The table lists formation energy and minimum direct gap for 9 crystals that contain silicon, calculated with PBEsol in the unnamed plane-wave code.

```
crystal      structure  formation energy (eV/atom)  minimum direct gap (eV)
ZrSiGe2O8         Cmm2                       -2.31                      2.2
Si7Ge              R3m                        0.01                      1.3
CdCuAgSiTe4        I-4                       -0.13                      0.3
MgCu2SiSe3S         Cm                       -0.57                      1.0
HfSiO4            Cmmm                       -2.98                      1.8
HfSi3C4           P3m1                       -0.11                      0.9
Zr4SiO10          R-3m                       -3.10                      2.5
Cd2Si2Sb3P          C2                        0.03                      0.4
SiO2          P4_32_12                       -2.85                      5.6
```

Formation energy spans from -3.10 eV/atom for Zr4SiO10 to 0.03 eV/atom for Cd2Si2Sb3P. On the whole, minimum direct gap runs against formation energy: the higher the formation energy, the smaller the minimum direct gap, with exceptions. Si7Ge and CdCuAgSiTe4 go against this: Si7Ge has the higher formation energy (0.01 eV/atom against -0.13 eV/atom) but the larger minimum direct gap (1.3 eV against 0.3 eV). The 4 crystals that contain oxygen have a mean formation energy of -2.81 eV/atom, the rest -0.15 eV/atom.

These calculations do not show whether all of these crystals can be made. Some exist only on paper.